The table lists the distance to the site's neighbours, change in volume per atom, maximum gap near the Fermi level and substitution energy of 16 zirconium-doped crystals, calculated with r2SCAN in VASP.

| crystal | crystal structure | defect | mean distance to neighbours (Å) | change in volume (%) | max. gap near the Fermi level (eV) | substitution energy (eV) |
|---|---|---|---|---|---|---|
| GaN | wurtzite | Zr-doped, cell of 36 atoms | 2.0638 | 3.1 | 2.318 | 0.131 |
| BaSrTi2O6 | Amm2 | Zr-doped, cell of 30 atoms | 2.0765 | 2.8 | 2.554 | -0.648 |
| SrTiO3 | cubic perovskite | Zr-doped, cell of 35 atoms | 2.0564 | 2.7 | 2.422 | -0.333 |
| ScTaSiGeO8 | I-4m2 | Zr-doped, cell of 48 atoms | 2.2176 | 1.4 | 4.301 | 0.503 |
| ScBiO3 | R3c | Zr-doped, cell of 30 atoms | 2.1134 | 1.3 | 3.365 | 1.507 |
| ScTaO4 | P2/c | Zr-doped, cell of 24 atoms | 2.1219 | 1.0 | 4.432 | 1.896 |
| HfSn3O8 | Pmmm | Zr-doped, cell of 24 atoms | 2.0986 | 0.8 | 2.543 | -5.284 |
| YNbO4 | C2/c | Zr-doped, cell of 24 atoms | 2.0167 | 0.8 | 3.901 | 1.031 |
| Hf2Sn2TeS7 | Cm | Zr-doped, cell of 24 atoms | 2.5746 | 0.3 | 0.252 | 0.040 |
| YScAlN3 | Cm | Zr-doped, cell of 24 atoms | 2.2591 | 0.3 | 0.701 | 0.432 |
| Sc5GaN6 | C2/m | Zr-doped, cell of 36 atoms | 2.2263 | 0.3 | 0.811 | 0.203 |
| ScPtSb | half-Heusler | Zr-doped, cell of 48 atoms | 2.7237 | 0.2 | 0.785 | 1.294 |
| Y3Sc4N7 | R3m | Zr-doped, cell of 42 atoms | 2.2754 | -1.1 | 0.389 | -0.691 |
| LaTiNO2 | I2_12_12_1 | Zr-doped, cell of 30 atoms | 2.1714 | -1.3 | 1.935 | 1.883 |
| YSb | zinc blende | Zr-doped, cell of 32 atoms | 2.8225 | -1.3 | 1.638 | 1.866 |
| Y3InN4 | R-3m | Zr-doped, cell of 32 atoms | 2.3073 | -1.3 | 1.187 | 0.215 |

The distance to the site's neighbours ranges from 2.0167 Å for Zr-doped YNbO4 to 2.8225 Å for Zr-doped YSb. As a tendency, the distance to the site's neighbours is smaller where the change in volume per atom is larger. The tendency does not hold for Zr-doped Hf2Sn2TeS7 against Zr-doped LaTiNO2. With a change in volume per atom of 0.3 % against -1.3 %, Zr-doped Hf2Sn2TeS7 still has a distance to the site's neighbours of 2.5746 Å, which is larger than the 2.1714 Å of Zr-doped LaTiNO2. The mean distance to the site's neighbours is 2.1091 Å among the 8 crystals that contain oxygen and 2.4066 Å among the rest.